**Calculated band gaps of crystals of three elements**

The table covers 12 crystals of three elements. Its columns give the band gaps, as calculated with PBE+D3 in SIESTA. All structures were first relaxed with PBEsol. The values were then calculated on these structures. The mean atomic mass was not computed in the calculations. It is derived from the formula.

```
crystal    structure  band gap (eV)  mean atomic mass (u)
Mg4CdO5         Immm           2.35                    29
Ag3IBr2       I4/mmm           0.87                   102
Hg2TeSe          R3m           0.00                   152
MgGeN2          P3m1           0.19                    31
Ga5InP6           Cm           1.54                    54
Lu2ZnO4       I4/mmm           0.78                    68
K3ZnH5        I4/mcm           3.71                    21
Na2Ag3Cl5       C2/m           1.97                    55
Si3GeO8           C2           4.83                    24
NaAgO         I4/mmm           1.34                    49
Al5GaAs6        Pmm2           1.51                    55
BaSrBi          Imm2           0.00                   145
```

The table shows a tendency. The higher the mean atomic mass, the smaller the band gap, in most cases. The tendency does not hold for Na2Ag3Cl5 and MgGeN2. The mean atomic mass of Na2Ag3Cl5 is higher: 55 u against 31 u. But its band gap is larger: 1.97 eV against 0.19 eV. Band gaps calculated with PBE+D3 are usually smaller than measured ones.